### Calculated minimum direct gap and lattice parameter a of crystals of space group Pbam that contain oxygen

Here the minimum direct gap and lattice parameter a of 10 crystals of space group Pbam that contain oxygen are shown. Each value was calculated in VASP, with r2SCAN as the method.

| crystal | minimum direct gap (eV) | a (Å) |
|---|---|---|
| Cd2PbO4 | 0.4 | 5.71 |
| Cd2SnO4 | 1.1 | 5.60 |
| Zn2SnO4 | 2.0 | 5.20 |
| Sr2PbO4 | 2.0 | 6.18 |
| Ba2PbO4 | 2.0 | 6.53 |
| PbZrO3 | 3.2 | 5.91 |
| Ta2O5 | 3.5 | 5.64 |
| Ca2SnO4 | 3.5 | 5.76 |
| Ca2GeO4 | 3.5 | 5.69 |
| Ca2HfO4 | 4.4 | 5.72 |

- The largest lattice parameter a in the table is found for Ba2PbO4 (6.53 Å), and the smallest lattice parameter a for Zn2SnO4 (5.20 Å).
- A clear link between minimum direct gap and lattice parameter a is not apparent in this set of crystals.
- For the 4 crystals that contain lead, the lattice parameter a averages 6.08 Å. The remaining crystals average 5.60 Å.